The following table contains the isotopically pure lattice thermal conductivity at 300 K and volume per atom of 7 crystals of space group I4/mmm. These values were obtained by calculation with PET-OMat-S, run in UPET.

| crystal | lattice thermal conductivity at 300 K, single isotopes (W/(m K)) | volume per atom (Å³) |
|---|---|---|
| K6SeS2 | 1.86 | 36.062 |
| Na6SeS2 | 2.70 | 24.651 |
| Ca2ZnN2 | 9.67 | 16.360 |
| Li6SeS2 | 6.48 | 16.259 |
| Sc2InN3 | 13.12 | 12.058 |
| Li2CN2 | 13.86 | 11.919 |
| Al2GaN3 | 20.68 | 8.857 |

The table showed a tendency for the volume per atom to be smaller in crystals where the isotopically pure lattice thermal conductivity at 300 K was higher. Compared with Li6SeS2, Ca2ZnN2 had a higher isotopically pure lattice thermal conductivity at 300 K, 9.67 W/(m K) against 6.48 W/(m K), and yet a larger volume per atom, 16.360 Å³ against 16.259 Å³, contrary to the tendency.

No crystal in the table exceeded Al2GaN3 in isotopically pure lattice thermal conductivity at 300 K (20.68 W/(m K)), and none fell below K6SeS2 (1.86 W/(m K)). Splitting the table gave a mean isotopically pure lattice thermal conductivity at 300 K of 3.68 W/(m K) for the 3 crystals that contain sulfur and of 14.33 W/(m K) for the others.